## Exercise: densities of states near the Fermi level across crystals that contain fluorine

The table below lists the calculated densities of states near the Fermi level of 10 crystals that contain fluorine, obtained with r2SCAN in VASP. All geometries come from an earlier relaxation with PBEsol. Keep in mind that the mean atomic mass follows from the formula alone. As for making these crystals, the calculations leave the question open. Some of them exist only on paper.

| crystal | structure | mean atomic mass (u) | DOS within 0.2 eV of the Fermi level (states/eV per atom) |
|---|---|---|---|
| Sn2NClF4 | Pmmm | 45 | 0.579 |
| NbAsF | Cmmm | 62 | 0.539 |
| CuSnF6 | R-3 | 37 | 0.534 |
| AgF | rock salt | 63 | 0.510 |
| Li4CuAsF3 | P6/mmm | 25 | 0.448 |
| Mg2MoAs2F | P-6m2 | 52 | 0.283 |
| Ag4AsF | R-3m | 88 | 0.158 |
| Zn2PF | R-3m | 45 | 0.153 |
| Cd2NF | R-3m | 64 | 0.123 |
| Li4CuF5 | I4/mmm | 19 | 0.051 |

Of all entries, Sn2NClF4 shows the highest density of states near the Fermi level (0.579 states/eV per atom), while Li4CuF5 shows the lowest (0.051 states/eV per atom). Within this table, density of states near the Fermi level and mean atomic mass show no clear relation.